### Crystals that contain silicon: computed formation energy and volume per atom

The table summarizes the formation energy and volume per atom computed for 8 crystals that contain silicon, using the r2SCAN+rVV10 method as implemented in the unnamed plane-wave code. Unlike the other quantities, the mean atomic mass is fixed by the chemical formula and requires no calculation.

| crystal | structure | formation energy (eV/atom) | volume per atom (Å³) | mean atomic mass (u) |
|---|---|---|---|---|
| Si2Pb3C | I-4m2 | 0.866 | 25.69 | 114.96 |
| Si4Ge4Pb3C3 | R3m | 0.497 | 19.07 | 75.75 |
| Hf3Si4Ge4C3 | R3m | 0.181 | 16.74 | 69.60 |
| Co4SiGe3 | Cm | -0.155 | 12.56 | 60.21 |
| CoNiPdWSi8 | R3m | -0.186 | 14.12 | 52.71 |
| BaSi2 | P4_332 | -0.466 | 25.23 | 64.50 |
| MgZn2Si3N6 | Cm | -0.818 | 10.48 | 26.95 |
| ZrTiSi | P-62m | -0.869 | 17.49 | 55.73 |

As a general tendency, crystals whose volume per atom is larger also have a higher mean atomic mass. An exception is provided by CoNiPdWSi8 and Co4SiGe3: CoNiPdWSi8 has the larger volume per atom (14.12 Å³ against 12.56 Å³), yet its mean atomic mass is lower (52.71 u against 60.21 u). Si2Pb3C and BaSi2 have nearly the same volume per atom (25.69 Å³ and 25.23 Å³) but clearly different mean atomic masses (114.96 u and 64.50 u). With 25.69 Å³, the volume per atom of Si2Pb3C is the largest in the set. The smallest volume per atom, 10.48 Å³, is calculated for MgZn2Si3N6.